Computed ionisation energy, band gap and electron affinity of single layers

The table lists the ionisation energy, band gap and electron affinity of 11 single layers, calculated with HSE06 in VASP 6.6.1.

```
crystal    ionisation energy (eV)  band gap (eV)  electron affinity (eV)
PbClF                       8.051          4.576                   3.475
InSiTeS2                    6.384          2.313                   4.072
Ge2Bi2S5                    6.188          1.171                   5.017
InI3                        7.067          2.863                   4.204
CrCl3                       8.530          4.108                   4.422
Ge2Bi2Te5                   5.360          1.259                   4.101
InCl3                       9.187          5.403                   3.784
InSiS3                      6.928          2.907                   4.020
TiCrCl6                     7.063          2.499                   4.563
InBr3                       8.187          4.225                   3.962
PbBrF                       7.868          4.060                   3.807
```

The calculations placed InCl3 at the top of the range in ionisation energy, with 9.187 eV, and Ge2Bi2Te5 at the bottom, with 5.360 eV. Across the table, the ionisation energy and the band gap mostly increased together. One deviation concerned CrCl3 and PbClF. Although CrCl3 had the higher ionisation energy, with 8.530 eV against 8.051 eV, its band gap (4.108 eV) was smaller than that of PbClF (4.576 eV). Averaged over the 4 crystals that contain chlorine, the ionisation energy was 8.208 eV. The remaining crystals averaged 6.855 eV.